## Formation energy and mean nearest-neighbour distance of crystals of three elements

Listed below are 12 crystals of three elements together with their formation energy and mean nearest-neighbour distance. These quantities were computed at the PBEsol level, and VASP 6.6.1 was used for all calculations.

| crystal | structure | formation energy (eV/atom) | mean nearest-neighbour distance (Å) |
|---|---|---|---|
| LiSnS3 | P4mm | −0.31 | 2.4801 |
| MnPtSb | half-Heusler | −0.30 | 2.6586 |
| PdPtS2 | P-3m1 | −0.17 | 2.4918 |
| HfAuGe | I4/mmm | −0.50 | 2.6829 |
| W2MoO9 | P-3m1 | −2.11 | 1.8988 |
| Y3ZrB8 | P6/mmm | −0.73 | 2.1140 |
| Tl2PbSe3 | C2/m | −0.33 | 2.9396 |
| HfVCd | I4mm | 0.17 | 2.8588 |
| Sc2C3N6 | C2/m | −0.75 | 1.3989 |
| Y4GaN5 | R-3m | −1.49 | 2.3556 |
| PtMoS4 | Imma | −0.39 | 2.3959 |
| NaIn5S8 | F-43m | −0.65 | 2.5481 |

A tendency for the mean nearest-neighbour distance to be larger in crystals whose formation energy is higher can be seen in the table. An exception is found for LiSnS3 and HfAuGe. The formation energy of LiSnS3 is higher (−0.31 eV/atom against −0.50 eV/atom), yet its mean nearest-neighbour distance is smaller (2.4801 Å against 2.6829 Å).

Likewise, PdPtS2 has a higher formation energy than Tl2PbSe3 (−0.17 eV/atom and −0.33 eV/atom, respectively), yet the mean nearest-neighbour distance of PdPtS2 is smaller (2.4918 Å compared with 2.9396 Å). The highest formation energy in the table is found for HfVCd (0.17 eV/atom), and the lowest for W2MoO9 (−2.11 eV/atom).